The following table brings together 11 crystals of three elements, with formation energy, minimum optical phonon frequency, density and maximum zone-centre phonon frequency without LO shift for each, as calculated with MACE-MPA-0 in the program MACE.

```
crystal             formation energy (eV/atom)  min. optical phonon at Γ (cm⁻¹)  density (g/cm³)  max. phonon at Γ, no LO shift (cm⁻¹)
Ta6WB7 (C2/m)                            -0.62                              118           13.326                                 664.3
PtSiGe (I-4m2)                           -0.05                               86            9.530                                 225.4
TaMoN2 (P6_3/mmc)                        -0.69                               81           12.167                                 523.1
CaLiPb2 (F-43m)                          -0.25                               60            6.607                                 194.9
Hf3NbN4 (Pmmm)                           -1.62                               55           12.293                                 494.5
Ta5Nb2Ru7 (P4/mmm)                       -0.29                               20           13.189                                 173.7
SiSnS4 (C2)                              -0.41                              -35            2.685                                 466.6
HfTi2C2 (P6_3/mmc)                       -0.75                              -44            7.276                                 605.2
Nb2FePt3 (R-3m)                          -0.33                              -51           14.301                                 300.1
Ti2NbAl6 (C222)                          -0.23                              -69            3.829                                 321.7
Ca2IrO4 (Cmce)                           -2.14                             -122            6.183                                 663.6
```

Broadly speaking, a higher maximum zone-centre phonon frequency without LO shift goes hand in hand with a lower formation energy in this table. Not every crystal follows suit. Although Ta6WB7 exceeds Hf3NbN4 in maximum zone-centre phonon frequency without LO shift, with 664.3 cm⁻¹ against 494.5 cm⁻¹, its formation energy of -0.62 eV/atom is higher than that of Hf3NbN4, which is -1.62 eV/atom. Also at odds with the trend are PtSiGe and Ta5Nb2Ru7. The maximum zone-centre phonon frequency without LO shift of PtSiGe is higher (225.4 cm⁻¹ against 173.7 cm⁻¹ for Ta5Nb2Ru7), and yet Ta5Nb2Ru7 shows a formation energy of -0.29 eV/atom while that of PtSiGe is -0.05 eV/atom, so it is PtSiGe whose formation energy is higher. The maximum zone-centre phonon frequency without LO shift spans a range from 173.7 cm⁻¹ for Ta5Nb2Ru7 up to 664.3 cm⁻¹ for Ta6WB7. Wherever the phonon frequencies in the table drop below zero, the negative value marks an imaginary frequency, so the structure in this form is not a stable one.